Data brief: maximum zone-centre phonon frequency without LO shift and minimum optical phonon frequency of crystals of three elements

Each row is one of 9 crystals of three elements. The columns give maximum zone-centre phonon frequency without LO shift and minimum optical phonon frequency. Every value was calculated with r2SCAN, using the unnamed code.

```
crystal,structure,"max. phonon at Γ, no LO shift (cm⁻¹)",min. optical phonon at Γ (cm⁻¹)
GaIn3Te4,Cmmm,127.51,37.94
Cu3SbSe4,I-42m,205.02,60.38
BaHgSe2,R-3m,255.16,51.40
Hf2TiSi3,P-3m1,377.15,104.99
ZrTi2N3,P-3m1,582.27,165.44
MnZn6O8,Fm-3m,598.14,78.10
In2CdO4,spinel,601.87,86.52
Zr4HfO10,I4/m,667.81,113.87
CaSeO4,I4_1/a,865.35,149.52
```

The maximum zone-centre phonon frequency without LO shift and the minimum optical phonon frequency tend to rise together. Crystals with a higher maximum zone-centre phonon frequency without LO shift mostly have a higher minimum optical phonon frequency. Not every pair fits. For MnZn6O8, the maximum zone-centre phonon frequency without LO shift is 598.14 cm⁻¹, higher than the 377.15 cm⁻¹ of Hf2TiSi3. Its minimum optical phonon frequency of 78.10 cm⁻¹ is lower than the 104.99 cm⁻¹ of Hf2TiSi3. The highest minimum optical phonon frequency belongs to ZrTi2N3, at 165.44 cm⁻¹. The lowest belongs to GaIn3Te4, at 37.94 cm⁻¹.